Results for films with (001) faces: surface energy and mean nearest-neighbour distance

Listed here are surface energy and mean nearest-neighbour distance for 10 films with (001) faces. The values were obtained from calculations with PET-OMAD-S in UPET.

```
crystal         crystal structure    film  surface energy (J/m²)  mean nearest-neighbour distance (Å)
In3Ru(001)               P4_2/mnm  10.8 Å                    1.4                                2.649
ZnO(001)                rock salt  13.0 Å                    0.7                                2.120
RuP4(001)                     P-1  11.6 Å                    1.6                                2.213
TaInSe2S2(001)             P2_1/c   9.5 Å                    0.2                                2.439
Si2C(001)                   Fd-3m   4.0 Å                    0.9                                1.968
Ti2NbN3(001)               I4/mmm   6.4 Å                    1.3                                2.088
GaAs(001)                    Pa-3   3.5 Å                    0.4                                2.409
Hf2Ti3N5(001)                Immm  15.3 Å                    2.8                                2.112
TiGe2(001)                   Fddd   8.8 Å                    1.6                                2.574
HfC(001)                rock salt   4.6 Å                    1.9                                2.192
```

No clear relation between the mean nearest-neighbour distance and the surface energy is seen in this table. At the top of the range in mean nearest-neighbour distance stands In3Ru(001) with 2.649 Å. At the bottom stands Si2C(001) with 1.968 Å. The crystals ZnO(001) and Hf2Ti3N5(001) have nearly the same mean nearest-neighbour distance (2.120 Å and 2.112 Å) but clearly different values of surface energy (0.7 J/m² and 2.8 J/m²).